The 13 crystals of space group P4/mmm in this table are compared by maximum atomic spin moments. The calculations used r2SCAN and were run in the unnamed code. Before these calculations, the structures had been relaxed with a different method, PBEsol. The mean atomic mass is obtained from the formula alone and is not an outcome of the calculations.

```json
[
  {"crystal": "Sr3Fe2CuO6", "mean atomic mass (u)": 44.5, "max. spin moment of an atom (μB)": 2.97},
  {"crystal": "VCo3N", "mean atomic mass (u)": 48.3, "max. spin moment of an atom (μB)": 1.73},
  {"crystal": "Sr3Ru2SnO9", "mean atomic mass (u)": 48.5, "max. spin moment of an atom (μB)": 1.10},
  {"crystal": "Co4Ni4CN", "mean atomic mass (u)": 49.7, "max. spin moment of an atom (μB)": 2.08},
  {"crystal": "MnNi", "mean atomic mass (u)": 56.8, "max. spin moment of an atom (μB)": 3.31},
  {"crystal": "VPb2AsO6", "mean atomic mass (u)": 63.6, "max. spin moment of an atom (μB)": 1.01},
  {"crystal": "VPb2SbO6", "mean atomic mass (u)": 68.3, "max. spin moment of an atom (μB)": 1.36},
  {"crystal": "MnMo", "mean atomic mass (u)": 75.4, "max. spin moment of an atom (μB)": 1.82},
  {"crystal": "Ti4NiRu5", "mean atomic mass (u)": 75.6, "max. spin moment of an atom (μB)": 1.01},
  {"crystal": "RbFeBr4", "mean atomic mass (u)": 76.8, "max. spin moment of an atom (μB)": 3.75},
  {"crystal": "VPb2BiO6", "mean atomic mass (u)": 77.0, "max. spin moment of an atom (μB)": 0.78},
  {"crystal": "MnCuTe2", "mean atomic mass (u)": 93.4, "max. spin moment of an atom (μB)": 4.21},
  {"crystal": "CrHgPb2S4", "mean atomic mass (u)": 99.4, "max. spin moment of an atom (μB)": 3.06}
]
```

Here the maximum atomic spin moment and the mean atomic mass do not vary together in any recognizable way.